The following table holds calculated values. It gives the densities of states near the Fermi level for 15 crystals of three elements. The calculations used PBE+D3 in GPAW. The geometries come from an earlier relaxation with PBE, a separate method. Unlike the other columns, the mean atomic mass does not come from the calculations. It is read off the formula.

```
crystal            mean atomic mass (u)  DOS within 0.2 eV of the Fermi level (states/eV per atom)
ZnCuS2 (Pmc2_1)                   48.26                                                       0.67
In2SbN (P3m1)                     91.35                                                       0.36
CeAsS (P4/nmm)                    82.37                                                       1.85
In3Au4Sn (Pmm2)                  156.38                                                       0.32
GePb3C2 (P3m1)                   119.71                                                       0.24
Ba2AlSb (Amm2)                   105.85                                                       0.59
GeSn2C (P-4m2)                    80.52                                                       0.19
AuSbTe2 (R3m)                    143.48                                                       0.60
LuInCu2 (Heusler)                104.22                                                       0.35
In2PN (R3m)                       68.66                                                       0.12
CuAgAu2 (P4/mmm)                 141.34                                                       0.28
Ga2BiP (R3m)                      94.85                                                       0.17
Ga2SbP (P3m1)                     73.05                                                       0.05
HgPSe2 (R-3m)                     97.38                                                       0.49
Hg2PBr (R3m)                     128.01                                                       0.12
```

No crystal in the table has a density of states near the Fermi level above that of CeAsS, which is 1.85 states/eV per atom. None has a density of states near the Fermi level below that of Ga2SbP, which is 0.05 states/eV per atom. Sorting these crystals by mean atomic mass gives no clear pattern in the density of states near the Fermi level.